## Volume per atom, density and formation energy of crystals of three elements

For 8 crystals of three elements I calculated the volume per atom, density and formation energy with PBE, using SIESTA 5.4.2, and collected the results below. Mean atomic mass comes from the formula alone, not from the calculations.

```
crystal           mean atomic mass (u)  volume per atom (Å³)  density (g/cm³)  formation energy (eV/atom)
Ti2VC3 (Immm)                       30                   9.8             5.17                      -0.800
Ta2Nb3P5 (P-6m2)                    80                  16.0             8.23                      -1.000
In3As2P (C2)                        88                  28.8             5.04                      -0.240
Mo6SbS8 (R-3)                       64                  18.6             5.67                      -0.724
Mg10CdPb (P-62m)                    47                  23.2             3.36                      -0.036
WSnO5 (Amm2)                        55                  14.7             6.19                      -1.778
Ti4Cu3Ag (Amm2)                     61                  15.1             6.72                      -0.094
AlBN2 (R3m)                         16                   8.4             3.27                      -1.113
```

Crystals with a larger volume per atom mostly have a higher mean atomic mass as well, though not in every case. This does not hold for Mg10CdPb and Ta2Nb3P5, though: the volume per atom of Mg10CdPb is larger (23.2 Å³ compared with 16.0 Å³), yet its mean atomic mass is lower than that of Ta2Nb3P5 (47 u compared with 80 u). In3As2P has the largest volume per atom in the table at 28.8 Å³, and AlBN2 the smallest at 8.4 Å³.